For 8 crystals that contain copper I have computed the elastic constant C44 and formation energy with PET-MAD-S 1.6, using UPET 0.3.1. The results are collected in the table below.

| crystal | structure | C44 (GPa) | formation energy (eV/atom) |
|---|---|---|---|
| Cu2AgSn | F-43m | 26.0 | 0.1674 |
| CuAu6 | R-3m | 21.4 | 0.0024 |
| Ti3Cu2W | P4/mmm | 62.1 | -0.0387 |
| ZrGa2Cu | P4/nmm | 49.3 | -0.3779 |
| YNbCu2Si4 | P4mm | 103.7 | -0.4224 |
| MgCuPCl | I-4m2 | 3.9 | -0.5870 |
| Al3CuPt | P3m1 | 71.0 | -0.6698 |
| YCuTe2 | I-42d | 7.7 | -0.8511 |

No crystal in the table exceeds Cu2AgSn in formation energy (0.1674 eV/atom), and none falls below YCuTe2 (-0.8511 eV/atom). I have looked for a pattern linking elastic constant C44 and formation energy in these data and found none that is clear.